**Computed band gap on the k-point mesh, net spin moment per atom and formation energy of selected crystals of space group R-3c**

We calculated the band gap on the k-point mesh, net spin moment per atom and formation energy of 10 crystals of space group R-3c with PBE+U, using VASP. The table shows the results. Gaps under 0.1 eV are given as zero. The mean atomic mass in the table is not a calculated result but follows directly from the formula.

```
crystal,mean atomic mass (u),gap on the k-point mesh (eV),net moment per atom (μB),formation energy (eV/atom)
GdGa7Cu3,76.00,0.00,0.645,-0.261
Sr3MnCoO6,42.98,0.00,0.364,-2.490
Ba3NiRhO6,60.87,0.00,0.091,-2.256
EuRh3Ge7,88.10,0.00,0.634,-0.467
Sr3VCuO6,43.03,0.74,0.000,-2.612
Sr3FeIrO6,55.17,1.33,0.000,-2.388
Sr3FeRhO6,47.06,1.50,0.455,-2.442
Sr3FeCoO6,43.06,2.30,0.455,-2.460
Ca3GaFeO6,31.07,2.62,0.000,-2.695
Cs3Gd2Br3Cl6,83.26,4.39,1.000,-2.496
```

The net spin moment per atom and the mean atomic mass tend to rise together: a larger net spin moment per atom usually goes with a higher mean atomic mass. An exception is Sr3MnCoO6, whose net spin moment per atom of 0.364 μB is larger than that of Sr3FeIrO6 (0.000 μB), while its mean atomic mass, 42.98 u, is lower than that of Sr3FeIrO6, 55.17 u. On average, the net spin moment per atom is 0.195 μB for the 7 crystals that contain oxygen and 0.760 μB for the rest.

These calculations do not show whether all of these crystals can be made, and some of them exist only on paper.